**Crystals of space group P-6 that contain germanium: lattice parameter a and density**

This table covers lattice parameter a and density for 17 crystals of space group P-6 that contain germanium. The numbers come from calculations. They were run in GPAW 26.7.0 with PBEsol.

| crystal | a (Å) | density (g/cm³) |
|---|---|---|
| Pt6SiGe2 | 6.6602 | 16.55 |
| Pt6Si2Ge | 6.5559 | 16.36 |
| Pd3Pt3Si2Ge | 6.4963 | 13.15 |
| Ta3Ru3SiGe2 | 6.3765 | 12.60 |
| Hf3Fe3GePb2 | 7.1668 | 12.54 |
| Hf3Co3SiGe2 | 6.2739 | 11.24 |
| Ru6SiGe2 | 6.1397 | 10.39 |
| Pd6SiGe2 | 6.6091 | 10.31 |
| Pd4SiGe | 6.5666 | 10.14 |
| Ru3Mo3SiGe2 | 6.1960 | 9.83 |
| Ni3Pd3Si2Ge | 6.1539 | 9.11 |
| Fe3Rh3Si2Ge | 6.3364 | 8.46 |
| Zr3Co3SiGe2 | 6.3139 | 7.77 |
| Ti3Co3SiGe2 | 6.0399 | 6.96 |
| Ti3Ni3SiGe2 | 6.1271 | 6.84 |
| SrZrZn6Ge3 | 7.4735 | 6.79 |
| Ge3Sn3N8 | 8.4148 | 5.72 |

Among these crystals, Ge3Sn3N8 has the largest lattice parameter a. Ti3Co3SiGe2 has the smallest one. Compare the density with the lattice parameter a. No clear pattern appears. Here the lattice parameter a goes up and down: Ti3Co3SiGe2 6.0399 Å, Zr3Co3SiGe2 6.3139 Å, Hf3Co3SiGe2 6.2739 Å. The only change is one element, going down its group.